## Results for point defects in crystals that contain nitrogen: outward shift of the neighbours, defect formation energy, maximum atomic spin moment and maximum gap near the Fermi level

The table lists outward shift of the neighbours, defect formation energy, maximum atomic spin moment and maximum gap near the Fermi level for 9 point defects in crystals that contain nitrogen. All values were calculated with PBEsol in the unnamed plane-wave code.

```
crystal    crystal structure                                                               defect  mean outward shift of neighbours (Å)  defect formation energy (eV)  max. spin moment of an atom (μB)  max. gap near the Fermi level (eV)
Si2N2O                Cmc2_1                                         Si vacancy, cell of 29 atoms                                   0.1                          13.3                               0.6                                 4.2
Si3Ge3N8                 P-6                                         Si vacancy, cell of 41 atoms                                   0.1                          11.9                               0.6                                 2.5
ScInN2                    Cm                           Sc vacancy (site 2 of 3), cell of 35 atoms                                   0.2                          10.4                               0.5                                 1.1
ScAl2InN4                I-4                                         Sc vacancy, cell of 31 atoms                                   0.4                           9.1                               0.2                                 1.1
Al2GaInN4              P-42m                                         In vacancy, cell of 63 atoms                                   0.0                           6.0                               0.5                                 1.1
ScAlN2                Pna2_1                            N vacancy (site 1 of 2), cell of 31 atoms                                   0.0                           4.4                               0.1                                 1.5
Y2CN2O2             P6_3/mmc                                          C vacancy, cell of 41 atoms                                  -0.6                           3.5                               0.4                                 2.7
AlN                 wurtzite  N vacancy, +1% biaxial strain in the (0001) plane, cell of 35 atoms                                   0.0                           3.1                               0.0                                 2.7
HC2N3                 Cmc2_1                                          H vacancy, cell of 47 atoms                                   0.1                           2.4                               0.4                                 3.6
```

The 4 crystals that contain aluminium have a mean maximum atomic spin moment of 0.2 μB. The rest average 0.5 μB. Most pairs of crystals follow one pattern. The one with the larger maximum atomic spin moment also has the higher defect formation energy. Not every pair fits. For the H vacancy in HC2N3 the maximum atomic spin moment is 0.4 μB, for the N vacancy in ScAlN2 it is 0.1 μB, so the H vacancy in HC2N3 has the larger maximum atomic spin moment. Its defect formation energy, 2.4 eV, is still lower than that of the N vacancy in ScAlN2, 4.4 eV. The defects carry no charge. Atoms are exchanged with the pure elements in the energies given.